I ran PBEsol calculations in GPAW for 15 crystals that contain tungsten, and the table gives the mean nearest-neighbour distances that came out of them. The column for mean atomic mass needs no calculation. It follows from the formula of each crystal.

| crystal | mean atomic mass (u) | mean nearest-neighbour distance (Å) |
|---|---|---|
| WTeO6 (Cmmm) | 50.9 | 1.894 |
| Zr5W3Si6Ge2 (Pmm2) | 82.6 | 2.627 |
| Ti2W (I4/mmm) | 93.2 | 2.689 |
| TiW2MoSi5 (Cm) | 72.4 | 2.595 |
| NbWC2 (Imm2) | 75.2 | 2.188 |
| Re2W (P-3m1) | 185.4 | 2.746 |
| WSnTe2S2 (Imm2) | 103.6 | 2.551 |
| Ni8W (I4/mmm) | 72.6 | 2.475 |
| WSnO5 (Pm) | 54.6 | 1.887 |
| ReW4 (R-3m) | 184.3 | 2.712 |
| Sr2CaWO6 (Fm-3m) | 49.5 | 2.143 |
| Sr2ReWO6 (Fm-3m) | 64.1 | 2.128 |
| CoWB (Pnma) | 84.5 | 2.170 |
| Ta2NbWP4 (P3m1) | 95.3 | 2.494 |
| W5Si3 (I4/mcm) | 125.4 | 2.510 |

On the whole, the mean atomic mass is higher where the mean nearest-neighbour distance is larger, though not in every case. Compare TiW2MoSi5 with CoWB. Although TiW2MoSi5 has the larger mean nearest-neighbour distance, 2.595 Å against 2.170 Å, its mean atomic mass of 72.4 u is lower than that of CoWB, 84.5 u. Of all the crystals here, Re2W has the largest mean nearest-neighbour distance (2.746 Å), while WSnO5 has the smallest (1.887 Å).